Table of density of states near the Fermi level, net spin moment per atom and degree of spin polarisation near the Fermi level for a set of crystals of space group P4/mmm

This table brings together the density of states near the Fermi level, net spin moment per atom and degree of spin polarisation near the Fermi level of 11 crystals of space group P4/mmm. The numbers come from calculations with LDA in SIESTA. All calculations start from structures relaxed earlier with PBE. The column with the mean atomic mass needs no calculation, since it follows from the chemical formula.

| crystal | mean atomic mass (u) | DOS within 0.2 eV of the Fermi level (states/eV per atom) | net moment per atom (μB) | degree of spin polarisation (%) |
|---|---|---|---|---|
| Fe3Co2Pd | 65 | 0.734 | 2.0 | 57.9 |
| Mn6SiGe | 54 | 1.167 | 1.2 | 59.1 |
| FePt | 125 | 0.694 | 1.6 | 41.6 |
| Ti2MnFe | 52 | 0.702 | 0.1 | 28.9 |
| Ba2VSbO6 | 54 | 0.295 | 0.1 | 71.6 |
| MnFe3Co2 | 57 | 1.036 | 2.0 | 7.5 |
| Fe6SiGe | 54 | 0.874 | 1.6 | 66.1 |
| Fe3Co2Pt | 80 | 0.769 | 2.0 | 55.0 |
| Fe3Co2Ni | 57 | 0.960 | 2.0 | 70.2 |
| Co6SiGe | 57 | 1.647 | 0.4 | 38.8 |
| Al3FeCo4 | 47 | 0.426 | 0.7 | 42.2 |

The density of states near the Fermi level does not follow the degree of spin polarisation near the Fermi level in any obvious way here. In the series Fe3Co2Ni 70.2 %, Fe3Co2Pd 57.9 %, Fe3Co2Pt 55.0 %, only one element changes, moving down its group, and the degree of spin polarisation near the Fermi level falls at every step.